Calculated elastic constant C33, elastic constant C11, bulk modulus and volume per atom for crystals that contain molybdenum

Using LAMMPS 22 Jul 2025 at the EAM level, we calculated the elastic constant C33, elastic constant C11, bulk modulus and volume per atom of 12 crystals that contain molybdenum. The values are listed below.

```
crystal    structure  C33 (GPa)  C11 (GPa)  bulk modulus (GPa)  volume per atom (Å³)
FePt2Mo       P4/mmm     209.20      317.0              200.69                14.275
FeMo2          P-3m1     351.88      337.2              200.97                14.387
CoMo3         P4/mmm     347.72      329.2              200.42                14.885
W3Mo4            R3m     471.63      473.5              293.95                15.835
W6Mo             R-3     509.98      507.8              302.77                15.861
TiTaW2Mo4     P4/mmm     385.33      401.8              252.62                16.232
TiTaW2Mo4       R-3m     400.66      395.2              247.01                16.243
TaW2Mo          P4mm     411.83      407.6              260.59                16.268
Ta2W2Mo         I4mm     371.85      364.3              243.69                16.574
W5Mo3            R32     417.62      441.6              279.42                16.610
Ta3Mo         P4/mmm     273.50      316.5              204.07                17.303
Ta5Mo3           R32     286.27      320.5              214.56                17.348
```

At the top of the range for bulk modulus is W6Mo, with 302.77 GPa. At the bottom is CoMo3, with 200.42 GPa. As the bulk modulus becomes higher, the elastic constant C33 mostly becomes higher too, with some exceptions. Compare Ta3Mo with CoMo3: Ta3Mo has the higher bulk modulus (204.07 GPa against 200.42 GPa) but the lower elastic constant C33 (273.50 GPa against 347.72 GPa).